Crystals of three elements: formation energy, mean nearest-neighbour distance and transverse speed of sound

Calculated values, PET-OMAD-S in UPET: formation energy, mean nearest-neighbour distance and transverse speed of sound for 12 crystals of three elements, one row per crystal. The mean atomic mass is fixed by the formula, so it is not part of the calculated results.

```
crystal           mean atomic mass (u)  formation energy (eV/atom)  mean nearest-neighbour distance (Å)  transverse speed of sound (km/s)
Zr3CN2 (Immm)                       52                     -1.6788                               2.2865                               4.5
Hf3Ta2N5 (C2/m)                     97                     -1.6065                               2.1995                               2.9
Sc4SeN3 (Pm-3m)                     38                     -1.5671                               2.3732                               5.0
Sc5In2N7 (C2/m)                     39                     -1.4219                               2.2294                               4.6
Sr3SnTe4 (Pm-3m)                   111                     -1.3660                               3.2650                               2.0
RbLiSe (P4/nmm)                     57                     -1.2009                               2.8980                               2.0
HgAl2Se4 (I-4)                      81                     -0.6665                               2.4413                               1.9
In2IBr (Cm)                        109                     -0.6299                               3.0934                               1.3
Al6CuRu5 (Cmmm)                     61                     -0.6293                               2.5446                               3.6
BaSr2Hg3 (P-3m1)                   152                     -0.5570                               3.3872                               1.4
LaAgPb2 (P4/nmm)                   165                     -0.3822                               3.1448                               1.4
Pt2TeS (Fmmm)                      137                     -0.1836                               2.4314                               1.4
```

On the whole the transverse speed of sound falls as the mean atomic mass rises, with some exceptions. One exception is BaSr2Hg3: its mean atomic mass is higher than that of In2IBr (152 u against 109 u), yet its transverse speed of sound is higher (1.4 km/s against 1.3 km/s). Taking only the 4 crystals that contain nitrogen, I get a mean transverse speed of sound of 4.2 km/s. The others give 1.9 km/s.